### Results for crystals of space group Cm that contain selenium: formation energy and shear modulus

The table lists the formation energy and shear modulus of 10 crystals of space group Cm that contain selenium. All values were calculated with PBEsol in VASP.

\begin{tabular}{lrr}
\hline
crystal & formation energy (eV/atom) & shear modulus (GPa) \\
\hline
CuAg2SeC3S2N3 & 0.2620 & 9.1 \\
Na2HgSnSe3S & -0.6004 & 7.8 \\
MgCd2HgSe4 & -0.6268 & 14.9 \\
MgZnSe2 & -0.9250 & 19.3 \\
Al2GaCd3As3Se3 & -0.4597 & 26.4 \\
Sn3TeSeS & -0.3864 & 29.9 \\
ZnGaAgSe3 & -0.4788 & 21.6 \\
Mg3ZnSe4 & -1.0680 & 16.6 \\
Cd4TeSe3 & -0.5011 & 14.2 \\
MgCd3Se2S2 & -0.7568 & 16.3 \\
\hline
\end{tabular}

The formation energy ranges from −1.0680 eV/atom for Mg3ZnSe4 to 0.2620 eV/atom for CuAg2SeC3S2N3. In this table, the formation energy and the shear modulus show no clear relation. If only the 4 crystals that contain magnesium are counted, the mean formation energy is −0.8442 eV/atom. The other crystals give a mean of −0.3607 eV/atom.